Work function and surface energy across a set of films with (110) faces

Below, work function and surface energy for 12 films with (110) faces. All of it was calculated in VASP 6.6.1 at the PBEsol level.

| crystal | crystal structure | film | work function (eV) | surface energy (J/m²) |
|---|---|---|---|---|
| Cd2SeS(110) | P4/mmm | 13.8 Å | 5.102 | 0.3 |
| FeCo(110) | CsCl type | 15.8 Å | 4.978 | 2.6 |
| AlGaCo2(110) | P4/mmm | 8.0 Å | 4.950 | 2.1 |
| Ta(110) | bcc | 7.0 Å | 4.881 | 2.6 |
| TaNb3(110) | Fm-3m | 9.3 Å | 4.680 | 2.4 |
| RuO2(110) | I4_1/amd | 4.0 Å | 4.626 | 1.8 |
| Al4CuAu(110) | Cmme | 6.6 Å | 4.596 | 1.0 |
| TaC(110) | zinc blende | 11.9 Å | 4.160 | 2.5 |
| Li2GaIr(110) | F-43m | 10.5 Å | 3.896 | 1.2 |
| LaBi2(110) | Cmce | 6.9 Å | 3.708 | 0.7 |
| HfTiSi2(110) | Pmc2_1 | 9.0 Å | 3.432 | 2.3 |
| LuTiN2(110) | P4/mmm | 6.7 Å | 2.289 | 1.1 |

TaNb3(110) and Al4CuAu(110) match in work function, 4.680 eV to 4.596 eV, yet differ clearly in surface energy, 2.4 J/m² to 1.0 J/m². Plot surface energy against work function for this set and you get a scatter without an obvious trend.